For 8 crystals of space group P-3m1, the table gives the Poisson's ratio, mean nearest-neighbour distance and Young's modulus as calculated with PET-OMat-S+D3(BJ) in UPET 0.3.1.

| crystal | Poisson's ratio | mean nearest-neighbour distance (Å) | Young's modulus (GPa) |
|---|---|---|---|
| Cs2V2I3Br3 | 0.323 | 2.95 | 16.54 |
| W2Te3Se | 0.229 | 2.66 | 83.19 |
| HfSeS | 0.218 | 2.60 | 69.68 |
| Sc2Zn2S5 | 0.264 | 2.50 | 77.66 |
| Pt2SnS6 | 0.220 | 2.45 | 83.26 |
| Ga2S3 | 0.251 | 2.41 | 80.89 |
| Si2SeS3 | 0.278 | 2.33 | 56.33 |
| Na2PdC2 | 0.308 | 1.94 | 54.76 |

Cs2V2I3Br3 has the largest mean nearest-neighbour distance in the table, 2.95 Å, and Na2PdC2 the smallest mean nearest-neighbour distance, 1.94 Å. There is no clear link between mean nearest-neighbour distance and Poisson's ratio here.